Shear modulus, elastic constant C11 and elastic constant C12 of crystals of two elements

For 18 crystals of two elements, the table reports shear modulus, elastic constant C11 and elastic constant C12 as obtained from calculations with PET-OMat-S. These calculations were carried out in UPET.

| crystal | shear modulus (GPa) | C11 (GPa) | C12 (GPa) |
|---|---|---|---|
| GeSe2 (I-42d) | 10.20 | 27.4 | −1.34 |
| HgTe (P3_221) | 8.27 | 20.6 | 2.37 |
| Mg2Ge (antifluorite) | 37.05 | 103.9 | 24.51 |
| Ga2In3 (I4/mmm) | 6.98 | 47.2 | 28.55 |
| CdTe (zinc blende) | 12.67 | 44.1 | 29.29 |
| HgP2 (P4_32_12) | 28.17 | 79.4 | 36.81 |
| ZnS (P4_2/mnm) | 28.11 | 101.7 | 36.88 |
| Fe2Ni (I4/mmm) | 48.32 | 318.0 | 49.05 |
| Si3C (P-4m2) | 75.67 | 202.3 | 58.82 |
| Ga7Mo (Fm-3m) | 7.13 | 120.5 | 71.38 |
| ZrSe (NiAs type) | 85.77 | 203.2 | 75.06 |
| Hf4Zn3 (P6/mmm) | 46.82 | 171.1 | 78.74 |
| SnC4 (R3m) | 63.60 | 386.3 | 82.59 |
| ZnPd (P4/mmm) | 51.28 | 203.5 | 90.82 |
| FeAg3 (Cu3Au type) | 15.56 | 104.0 | 95.53 |
| Al3Co4 (I4/mmm) | 72.60 | 190.2 | 131.85 |
| Ti3Mo5 (Im-3m) | 13.12 | 250.8 | 153.99 |
| NbW (CsCl type) | 56.06 | 334.1 | 172.73 |

Where the elastic constant C11 is higher, the shear modulus is usually higher as well. The trend does not hold for Ti3Mo5 relative to Hf4Zn3. The elastic constant C11 is higher for Ti3Mo5 (250.8 GPa) than for Hf4Zn3 (171.1 GPa). The shear modulus of Ti3Mo5 (13.12 GPa) is nonetheless lower than that of Hf4Zn3 (46.82 GPa). A similar elastic constant C11 does not imply a similar shear modulus. ZrSe and ZnPd have elastic constants C11 of 203.2 GPa and 203.5 GPa but shear moduli of 85.77 GPa and 51.28 GPa. The shear modulus ranges from 6.98 GPa for Ga2In3 to 85.77 GPa for ZrSe.